# Debye temperature, formation energy and minimum optical phonon frequency calculated for crystals of space group Pmm2

In this example, 9 crystals of space group Pmm2 are compared. Their Debye temperature, formation energy and minimum optical phonon frequency were calculated with PET-OMat-S, using UPET.

| crystal | elastic Debye temperature (K) | formation energy (eV/atom) | min. optical phonon at Γ (cm⁻¹) |
|---|---|---|---|
| NbCo2Ru | 465.89 | -0.1282 | 101.42 |
| CoNiCu2 | 407.01 | 0.1037 | 112.47 |
| InTlAsP | 214.79 | -0.0259 | 42.18 |
| MgCdSeS | 232.15 | -0.9777 | 63.86 |
| NiCu2Ag | 302.04 | 0.1422 | 94.03 |
| Ni6Si5Ge | 413.04 | -0.4011 | 82.23 |
| Al4SbAsP2 | 399.21 | -0.4302 | 71.80 |
| MnFe2Co7Pt2 | 355.89 | -0.0603 | 81.05 |
| GaCu6Sb | 283.40 | -0.0042 | 65.12 |

A higher minimum optical phonon frequency mostly goes with a higher Debye temperature in this table, but not in every case. The trend does not hold everywhere. Compared with Al4SbAsP2, NiCu2Ag has a higher minimum optical phonon frequency (94.03 cm⁻¹ against 71.80 cm⁻¹), but its Debye temperature is lower (302.04 K against 399.21 K).

Of all crystals in the table, NbCo2Ru has the highest Debye temperature, 465.89 K, while InTlAsP has the lowest Debye temperature, 214.79 K. When the mean Debye temperature is taken separately, 409.60 K is obtained for the 3 crystals that contain cobalt and 307.44 K for the others.